## Crystals of space group Cm and their calculated density and mean nearest-neighbour distance

Each row is one of 11 crystals of space group Cm, and the columns give the density and mean nearest-neighbour distance. The numbers are calculated, using PET-OMat-S as implemented in UPET.

| crystal | density (g/cm³) | mean nearest-neighbour distance (Å) |
|---|---|---|
| Al3BN4 | 3.24 | 1.7395 |
| Sc3B5N8 | 3.27 | 1.5856 |
| MgVAsO6 | 3.44 | 1.7567 |
| ZrSi5SnC5 | 4.14 | 1.9246 |
| Al3Ga2InAs6 | 4.42 | 2.4948 |
| Al2Ga2As3N | 4.46 | 2.2136 |
| Si4Ge7Sn3 | 4.63 | 2.4705 |
| Cd3Te2Se | 5.44 | 2.7636 |
| Zn2CdO3 | 5.82 | 2.0309 |
| Bi3As | 8.86 | 2.9053 |
| TaNbW2Si5 | 9.59 | 2.5775 |

Of all the crystals here, TaNbW2Si5 has the highest density, at 9.59 g/cm³, and Al3BN4 has the lowest, at 3.24 g/cm³. The mean nearest-neighbour distance and the density mostly go up together here. Where the mean nearest-neighbour distance is larger, the density is usually higher too. Al3Ga2InAs6 and Zn2CdO3 go against the trend. Al3Ga2InAs6 has the larger mean nearest-neighbour distance of the two (2.4948 Å versus 2.0309 Å), but its density of 4.42 g/cm³ is lower than the 5.82 g/cm³ we get for Zn2CdO3.